This table holds calculated formation energy and density for 15 crystals of space group Pnma. The method is MACE-MPA-0+D3(BJ), and the program is MACE 0.3.16. Mean atomic mass is given for reference. It is determined by the formula, not computed.

| crystal | mean atomic mass (u) | formation energy (eV/atom) | density (g/cm³) |
|---|---|---|---|
| HgO | 108 | −0.46 | 10.621 |
| NbPO5 | 29 | −2.60 | 3.207 |
| Sb2Se3 | 96 | −0.29 | 5.829 |
| Li3PO4 | 14 | −2.61 | 2.429 |
| CdBiS2Cl | 84 | −0.81 | 5.944 |
| SbSeBr | 94 | −0.60 | 5.223 |
| La2Se2O | 90 | −2.71 | 6.215 |
| Al2GeO5 | 26 | −2.72 | 3.844 |
| Ti2O3 | 29 | −3.05 | 5.365 |
| SrSnO3 | 51 | −2.52 | 6.281 |
| YAlO3 | 33 | −3.58 | 5.304 |
| LaTa3O9 | 64 | −3.25 | 8.590 |
| Li3AsO4 | 20 | −2.12 | 3.049 |
| Sb2Te3 | 125 | −0.08 | 6.412 |
| LaScO3 | 46 | −3.79 | 5.808 |

Crystals with a higher density mostly have a higher mean atomic mass too. SrSnO3 and SbSeBr go against this. SrSnO3 has the higher density, 6.281 g/cm³ to 5.223 g/cm³, while its mean atomic mass of 51 u is lower than the 94 u of SbSeBr. Volume per atom: 29.74 Å³ for SbSeBr, 13.45 Å³ for SrSnO3. Density is mean atomic mass over this volume, so although the atoms of SbSeBr are heavier, the larger volume makes it the less dense of the two. LaTa3O9 against Sb2Se3 is another exception. LaTa3O9 has the higher density, 8.590 g/cm³ against 5.829 g/cm³, yet its mean atomic mass is lower: 64 u against 96 u. Compared with LaTa3O9, Sb2Se3 has heavier atoms and still the lower density. That follows from the room its atoms take up, 27.37 Å³ against 12.28 Å³, since density is mean atomic mass divided by volume per atom. The density ranges from 2.429 g/cm³ for Li3PO4 up to 10.621 g/cm³ for HgO.